**Band gap and surface energy across films that contain lead**

Below are 10 films that contain lead with their band gap and surface energy, each calculated with PBE using SIESTA 5.4.2.

| crystal | crystal structure | film | band gap (eV) | surface energy (J/m²) |
|---|---|---|---|---|
| Sn4PbTe4Se(110) | I4mm | 12.8 Å | 0.549 | 0.099 |
| Pd2PbAs2(100) | P4/nmm | 6.6 Å | 0.000 | 0.661 |
| SnPbSeS(11-20) | R3m | 8.5 Å | 1.071 | 0.260 |
| Zr2SiPb(100) | Pmn2_1 | 4.0 Å | 0.000 | 1.205 |
| CdPb3S4(11-20) | R-3m | 10.4 Å | 0.734 | 0.425 |
| Pb4TeS3(100) | C2/m | 21.3 Å | 0.768 | 0.468 |
| PtRhPb4(110) | Cmme | 5.1 Å | 0.000 | 0.591 |
| NbCoPb(110) | half-Heusler | 8.5 Å | 0.000 | 1.770 |
| Pb3Te2S(10-10) | P-3m1 | 7.8 Å | 0.558 | 0.373 |
| Pb2SeS(11-20) | R-3m | 4.3 Å | 1.720 | 0.247 |

Crystals with a larger band gap mostly have a lower surface energy. One exception: Pb4TeS3(100) has a larger band gap than Sn4PbTe4Se(110) (0.768 eV against 0.549 eV), while its surface energy is higher (0.468 J/m² against 0.099 J/m²). The highest surface energy belongs to NbCoPb(110), the lowest to Sn4PbTe4Se(110). Averaged over the 3 crystals that contain selenium, the surface energy is 0.202 J/m². The remaining crystals average 0.785 J/m².